### Comparing crystals that contain titanium by density, formation energy and mean nearest-neighbour distance

For 14 crystals that contain titanium, we calculated the density, formation energy and mean nearest-neighbour distance with r2SCAN, using the unnamed code, and gathered the results in the table. One property here is not a result of the calculations at all: the mean atomic mass follows from the formula alone.

| crystal | structure | density (g/cm³) | formation energy (eV/atom) | mean atomic mass (u) | mean nearest-neighbour distance (Å) |
|---|---|---|---|---|---|
| TiV7O16 | P1 | 4.455 | -2.705 | 27.52 | 1.80 |
| TiZn2GeO6 | R3 | 5.857 | -2.166 | 34.73 | 1.90 |
| Ti2SnPb3O9 | Cm | 8.315 | -2.216 | 65.34 | 2.02 |
| TiMoN | I4_1md | 7.300 | -0.913 | 52.61 | 2.06 |
| Ca2ZrTiO6 | I4/m | 4.308 | -3.471 | 31.52 | 2.06 |
| Ti3N | P6_322 | 4.749 | -1.092 | 39.40 | 2.07 |
| TiCrC2 | R-3m | 5.638 | -0.424 | 30.97 | 2.07 |
| LaTiO3 | Pnma | 6.348 | -3.514 | 46.95 | 2.10 |
| ZrTi2Mo3N6 | P3m1 | 7.606 | -1.044 | 46.57 | 2.14 |
| Ti2GaP3 | P-6m2 | 4.423 | -0.725 | 43.06 | 2.50 |
| Ti2V2SiGe | P4mm | 5.633 | -0.680 | 49.72 | 2.55 |
| Ti2Mo2SiGe | P4mm | 6.849 | -0.483 | 64.72 | 2.58 |
| TiTa2W | Heusler | 14.436 | -0.009 | 148.40 | 2.81 |
| LaTiPt2 | Heusler | 11.672 | -0.719 | 144.23 | 2.99 |

There is a clear tendency here for a higher mean atomic mass to come with a higher density. Ti2GaP3 and TiCrC2 go against this trend. Ti2GaP3 has the higher mean atomic mass (43.06 u against 30.97 u), yet its density is lower, at 4.423 g/cm³ against 5.638 g/cm³. Why is Ti2GaP3 less dense than TiCrC2 when its atoms are heavier? The larger volume per atom, 16.169 Å³ against 9.122 Å³, explains it. Density is simply mean atomic mass divided by volume per atom, and here the volume wins. A further case involves Ca2ZrTiO6 and TiV7O16: although Ca2ZrTiO6 has the higher mean atomic mass, 31.52 u to the 27.52 u of TiV7O16, the density of Ca2ZrTiO6 is lower, 4.308 g/cm³ against 4.455 g/cm³. Despite its heavier atoms, Ca2ZrTiO6 falls behind TiV7O16 in density. Each of its atoms occupies 12.151 Å³, against 10.258 Å³ in TiV7O16, and since density is mean atomic mass divided by volume per atom, this is the whole story. Of all the crystals here, TiTa2W has the highest density (14.436 g/cm³) and Ca2ZrTiO6 the lowest (4.308 g/cm³).